**Data brief: electron affinity and band gap of films with (110) faces**

For 10 films with (110) faces, the electron affinity and band gap were calculated with PBEsol using CP2K. The results are tabulated below. All structures were taken from prior relaxations with PBE.

```
crystal           crystal structure    film  electron affinity (eV)  band gap (eV)
CsH(110)                  CsCl type   5.4 Å                    0.57            2.2
AgBiO2(110)                  Pmc2_1  10.6 Å                    2.87            1.5
SiO2(110)                    C222_1   4.4 Å                    3.05            5.3
LiInTe2(110)                  I-42d   4.6 Å                    3.91            1.6
BN(110)                 zinc blende   5.1 Å                    4.01            2.5
InP(110)                zinc blende  12.6 Å                    4.36            1.0
In2AsP(110)                   I-42d  17.2 Å                    4.42            0.5
MgZnCd2S2O2(110)               Amm2   8.7 Å                    4.43            1.2
InAlN2(110)                   I-42d  10.1 Å                    4.47            0.9
AgIO4(110)                    I-42m  11.1 Å                    6.35            0.5
```

AgIO4(110) had the largest electron affinity, at 6.35 eV, and CsH(110) the smallest, at 0.57 eV. Where the band gap was larger, the electron affinity was usually smaller. BN(110) (band gap 2.5 eV, electron affinity 4.01 eV) and AgBiO2(110) (band gap 1.5 eV, electron affinity 2.87 eV) did not fit: the crystal with the larger band gap had the larger electron affinity. Likewise, SiO2(110) showed the larger band gap (5.3 eV, compared with 2.2 eV for CsH(110)), while its electron affinity was larger (3.05 eV, compared with 0.57 eV).